### Computed density of states near the Fermi level, maximum atomic spin moment and degree of spin polarisation near the Fermi level of crystals that contain strontium

The density of states near the Fermi level, maximum atomic spin moment and degree of spin polarisation near the Fermi level shown here were obtained from LDA calculations in VASP for 6 crystals that contain strontium. All crystals had first been relaxed with PBE, and these structures were then used for the calculations.

```
crystal    structure  DOS within 0.2 eV of the Fermi level (states/eV per atom)  max. spin moment of an atom (μB)  degree of spin polarisation (%)
SrCaRu2O6     P4/mmm                                                        0.7                               0.9                               14
SrRu2PbO6       P4mm                                                        0.7                               0.9                               10
SrZrTi2O6        R32                                                        0.6                               0.4                               17
SrHfTi2O6        R32                                                        0.5                               0.4                               17
Sr2NbRuO6       I4/m                                                        0.4                               0.8                               62
Sr2NbFeO6     P4/mmm                                                        0.3                               2.9                               43
```

When the crystals were compared, those with a higher degree of spin polarisation near the Fermi level mostly had a lower density of states near the Fermi level. An exception to this was Sr2NbRuO6: its degree of spin polarisation near the Fermi level (62 %) was higher than that of Sr2NbFeO6 (43 %), but its density of states near the Fermi level (0.4 states/eV per atom) was higher than that of Sr2NbFeO6 (0.3 states/eV per atom).